Mean nearest-neighbour distance and band gap for crystals of space group R3m that contain selenium

The mean nearest-neighbour distance and band gap given here for 11 crystals of space group R3m that contain selenium come from PBE+D3(BJ) calculations in the unnamed code.

```
crystal,mean nearest-neighbour distance (Å),band gap (eV)
GaBiTeSe2,2.79,0.0
SnTeSe,2.93,0.0
ScSb3Te2Se,2.91,0.0
TaSeS,2.51,0.0
GaAsTeSe2,2.67,0.0
BiSbTe2Se,2.99,0.2
BiSbSeS2,2.79,0.3
In4Se3S,2.63,0.3
HgPbTeSe,2.82,0.6
ZnPbTeSe,2.70,0.8
CdPbTeSe,2.81,0.8
```

No clear link between band gap and mean nearest-neighbour distance appears here. The largest mean nearest-neighbour distance belongs to BiSbTe2Se (2.99 Å), the smallest mean nearest-neighbour distance to TaSeS (2.51 Å). In the series ZnPbTeSe 2.70 Å, CdPbTeSe 2.81 Å, HgPbTeSe 2.82 Å, one element moves down its group and the mean nearest-neighbour distance rises at each step. Calculations with PBE+D3(BJ) usually give smaller band gaps than measurements do. Calculations of this kind do not show whether all of these crystals can be made. Some exist only on paper.